### Survey of formation energy, band gap and lattice parameter a in crystals of space group R3 that contain selenium

Using the unnamed code with r2SCAN+D3(BJ), we computed the formation energy, band gap and lattice parameter a for a set of 8 crystals of space group R3 that contain selenium, listed in the table that follows. Mean atomic masses are included for reference. They come from the formulas, not from the calculations.

```
crystal    mean atomic mass (u)  formation energy (eV/atom)  band gap (eV)   a (Å)
Zn6Se5S                   68.27                     -0.8536           2.09  6.8317
Pt3TeSe5                 123.08                     -0.4307           0.00  6.5557
Pt3Te4Se2                139.29                     -0.4189           0.00  6.8317
Hf3SeS5                   86.08                     -1.8349           1.26  6.3198
Zr3SeS5                   56.99                     -1.8307           1.07  6.3903
Hg6Se5S                  135.87                     -0.2390           0.00  7.4708
Pt3Te5Se                 144.69                     -0.4215           0.00  6.9110
Cd6Se5S                   91.78                     -0.7524           1.21  7.4232
```

Sorting the table by lattice parameter a shows that the formation energy mostly increases along with it, in the sense that a larger lattice parameter a tends to go with a higher formation energy. Not every crystal fits, though. Cd6Se5S has a lattice parameter a of 7.4232 Å against 6.8317 Å for Pt3Te4Se2, but its formation energy, at -0.7524 eV/atom, is lower than the -0.4189 eV/atom of Pt3Te4Se2. In the series Zn6Se5S 6.8317 Å, Cd6Se5S 7.4232 Å, Hg6Se5S 7.4708 Å, only one element changes, moving down its group, and the lattice parameter a rises at every step.